**Point defects in crystals that contain arsenic: change in volume per atom and distance to the site's neighbours**

This page gathers change in volume per atom and distance to the site's neighbours for 15 point defects in crystals that contain arsenic. None of these numbers are measured. They come from PET-MAD-S 1.6+D3(BJ) calculations run in UPET.

```
crystal     crystal structure                                                                defect  change in volume (%)  mean distance to neighbours (Å)
Rb2Ca2SbAs               P4mm                     12.5% Ba, +1.5% biaxial strain in the (001) plane                -0.288                             4.04
GaInBiAs                  R3m                                            Pb-doped, cell of 28 atoms                 1.412                             2.84
In2AsP                   P3m1                                            Se-doped, cell of 36 atoms                 1.143                             2.75
In5SbAs4                   Cm                                                                10% Pb                 1.788                             2.74
In3SbAsP                   Pm                                                              8.33% Cd                -0.503                             2.62
TaNbAsP                    Pc                                                              12.5% Se                 0.568                             2.62
GaIn2As3                I-4m2                                                                10% Sn                 0.442                             2.61
Al5As3P2                  R3m                                            Sn-doped, cell of 30 atoms                 1.832                             2.57
Ga2AsP                     Pm                                            Se-doped, cell of 24 atoms                 0.642                             2.54
AlInAsP                   R3m  Sn-doped, −1.5% biaxial strain in the (0001) plane, cell of 28 atoms                 0.051                             2.54
CdGeAs2                 I-42d                                                                25% Ga                -0.991                             2.51
Mg2AsBr                   R3m                                                                 25% S                -2.799                             2.49
Al4AsP3                 P-4m2                       25% Ge, +1.5% biaxial strain in the (001) plane                -0.599                             2.41
MgGeAs2                 I-42d                                            Si-doped, cell of 32 atoms                -0.715                             2.36
In4As3P                 P-4m2                                            Be-doped, cell of 32 atoms                -3.213                             2.27
```

Crystals with a larger change in volume per atom tend to have a larger distance to the site's neighbours as well, though not in every case. Compare Sn-doped Al5As3P2 with Rb2Ca2SbAs with 12.5% Ba: Sn-doped Al5As3P2 has a larger change in volume per atom (1.832 % versus -0.288 %), and still its distance to the site's neighbours of 2.57 Å is smaller than the 4.04 Å of Rb2Ca2SbAs with 12.5% Ba. Se-doped Ga2AsP is also an exception when compared with In3SbAsP with 8.33% Cd. Its change in volume per atom is larger, 0.642 % compared with -0.503 %, while its distance to the site's neighbours is smaller, 2.54 Å compared with 2.62 Å.